The table lists lattice thermal conductivity at 300 K and Debye temperature for 9 crystals that contain magnesium, all calculated with PET-MAD-S 1.6 in UPET 0.3.1.

| crystal | lattice thermal conductivity at 300 K (W/(m K)) | elastic Debye temperature (K) |
|---|---|---|
| MgCdSe2 (P-4m2) | 8.7 | 217.1 |
| MgO (wurtzite) | 93.9 | 577.5 |
| MgZnSe2 (P3m1) | 14.9 | 260.5 |
| MgZn3Se4 (I-42m) | 14.6 | 273.9 |
| Cs2Mg2SbP (P4mm) | 1.8 | 207.8 |
| MgIn2O4 (spinel) | 24.6 | 463.8 |
| MgCdSeS (Pmm2) | 9.6 | 239.3 |
| NaMgAs (P4/nmm) | 2.3 | 334.3 |
| MgSe (wurtzite) | 23.2 | 258.3 |

The Debye temperature ranged from 207.8 K for Cs2Mg2SbP to 577.5 K for MgO. A tendency showed between Debye temperature and lattice thermal conductivity at 300 K: the two mostly rose together. The comparison of NaMgAs with MgSe ran the other way. With 334.3 K against 258.3 K, NaMgAs had the higher Debye temperature, yet its lattice thermal conductivity at 300 K of 2.3 W/(m K) was lower than the 23.2 W/(m K) of MgSe. A mean Debye temperature of 249.8 K was found for the 5 crystals that contain selenium, and of 395.9 K for the others.